**A table of formation energy, volume per atom and minimum optical phonon frequency for crystals that contain nitrogen**

The table below lists the formation energy, volume per atom and minimum optical phonon frequency of 9 crystals that contain nitrogen, all calculated with LDA in GPAW.

```
crystal         formation energy (eV/atom)  volume per atom (Å³)  min. optical phonon at Γ (cm⁻¹)
GaBPN (P-6m2)                       -0.089                  14.7                             38.6
InN (wurtzite)                      -0.183                  15.0                             85.4
Y2InN3 (P-3m1)                      -1.403                  13.3                             98.2
Ge3N4 (P6_3/m)                      -0.327                  12.3                            106.2
ZnGeN2 (R3m)                        -0.306                  11.2                            122.9
GaN (wurtzite)                      -0.716                  11.5                            136.2
Al2PN (R3m)                         -0.793                  14.6                            149.8
V2N (I4_1/amd)                      -1.132                  10.2                            177.3
HfTiN2 (P-6m2)                      -2.036                  10.2                            197.3
```

In most cases, the crystals with a higher formation energy show a lower minimum optical phonon frequency. Exceptions exist. Take GaN: its formation energy, -0.716 eV/atom, is higher than that of Y2InN3, -1.403 eV/atom. Yet its minimum optical phonon frequency, 136.2 cm⁻¹, is higher than that of Y2InN3, 98.2 cm⁻¹.